# Maximum atomic spin moment and maximum gap near the Fermi level of point defects in crystals that contain oxygen

The table covers 10 point defects in crystals that contain oxygen. Each row gives the maximum atomic spin moment and maximum gap near the Fermi level as calculated with HSE06 in the unnamed plane-wave code. All geometries come from an earlier relaxation with r2SCAN.

<table>
<tr><th>crystal</th><th>crystal structure</th><th>defect</th><th>max. spin moment of an atom (μB)</th><th>max. gap near the Fermi level (eV)</th></tr>
<tr><td>BaO2</td><td>I4/mmm</td><td>B-doped, cell of 24 atoms</td><td>0.081</td><td>2.714</td></tr>
<tr><td>TiO2</td><td>rutile</td><td>3.12% Br</td><td>0.093</td><td>3.099</td></tr>
<tr><td>InGaZnO4</td><td>Imma</td><td>Zn-on-In antisite, cell of 28 atoms</td><td>0.138</td><td>2.541</td></tr>
<tr><td>Ba3ZnN2O</td><td>P4/mmm</td><td>Si-doped, cell of 28 atoms</td><td>0.197</td><td>0.875</td></tr>
<tr><td>LaAlO3</td><td>R-3c</td><td>7.14% Pb</td><td>0.236</td><td>3.050</td></tr>
<tr><td>Na2H6SeSO10</td><td>P1</td><td>Hg-doped, cell of 40 atoms</td><td>0.284</td><td>2.841</td></tr>
<tr><td>LaY3O6</td><td>P3m1</td><td>Ca-doped, cell of 40 atoms</td><td>0.419</td><td>5.016</td></tr>
<tr><td>Sr2ZnMoO6</td><td>I4/m</td><td>Sr vacancy, cell of 29 atoms</td><td>0.669</td><td>2.352</td></tr>
<tr><td>BiFeO3</td><td>R3c</td><td>Bi vacancy, cell of 39 atoms</td><td>3.928</td><td>1.186</td></tr>
<tr><td>FeBO3</td><td>R-3c</td><td>O interstitial, cell of 41 atoms</td><td>4.075</td><td>3.530</td></tr>
</table>

Si-doped Ba3ZnN2O sits at the low end with a maximum gap near the Fermi level of 0.875 eV, and Ca-doped LaY3O6 at the high end with 5.016 eV. In this table the maximum atomic spin moment and the maximum gap near the Fermi level show no clear relation. The 3 crystals that contain zinc have a mean maximum gap near the Fermi level of 1.923 eV, against 3.062 eV for the rest.